Below are bulk modulus, longitudinal speed of sound and Debye temperature of 18 crystals that contain iridium. All values come from PET-OMat-S calculations in UPET 0.3.1.

```
crystal	bulk modulus (GPa)	longitudinal speed of sound (km/s)	elastic Debye temperature (K)
Al4Cu5Ir (C2/m)	121	4.7	279.80
HfCoIr2Si4 (Pm)	135	4.7	349.79
CoNiIrSi6 (I4mm)	155	5.8	375.58
Co3Rh2Ir (Cm)	161	4.9	401.69
CdCoIrSi (P4mm)	165	4.8	346.77
AlCuIr (P3m1)	169	4.7	330.33
Ni3IrSi4 (Pm)	176	5.9	439.24
Co2PdIrSi4 (Pm)	176	5.8	438.69
PdIrSi2 (Pmc2_1)	177	5.3	383.90
CoNiCuIr (Pmm2)	188	5.0	397.51
Co3IrSi4 (Pm)	191	6.3	489.83
CuPtIr (half-Heusler)	192	3.8	174.35
NiPtIr2Si4 (Amm2)	200	5.1	346.85
CuIr (WC type)	222	4.6	316.65
CuIr (R-3m)	227	4.7	340.39
CuPtIr (P3m1)	233	4.5	321.94
TaCoRhIr (Pmmm)	267	5.5	436.96
CoIr2Ru2 (R3m)	277	5.7	463.43
```

In this set, the Debye temperature does not follow the bulk modulus in any clear way. Of the crystals listed, CoIr2Ru2 has the highest bulk modulus (277 GPa) and Al4Cu5Ir the lowest bulk modulus (121 GPa).